I calculated the change in volume per atom and distance to the site's neighbours of 7 point defects in crystals that contain nickel with AM05 in VASP 6.6.1, and the results are in the table below.

```
crystal,crystal structure,defect,change in volume (%),mean distance to neighbours (Å)
Fe5Ni4Pt,Pmmm,25% Co,0.00,2.507
FeCo2Ni,P4/mmm,25% Zn,0.76,2.485
AlNi,CsCl type,"Ag-doped, cell of 32 atoms",2.08,2.582
ZrNi2Si2,I4/mmm,25% Ga,2.09,2.324
Ni3Pb2S2,R-3m,"Mg-doped, cell of 28 atoms",2.63,2.345
CoNiSi4,R-3m,25% Ge,4.19,2.354
Ni6Pt2Si7Ge,Pm,16.7% Al,5.61,2.670
```

The change in volume per atom ranges from 0.00 % for Fe5Ni4Pt with 25% Co to 5.61 % for Ni6Pt2Si7Ge with 16.7% Al. Comparing the change in volume per atom with the distance to the site's neighbours, there is no clear relation between them for this set of crystals. On average, the change in volume per atom is 3.96 % for the 3 crystals that contain silicon and 1.37 % for the remaining ones.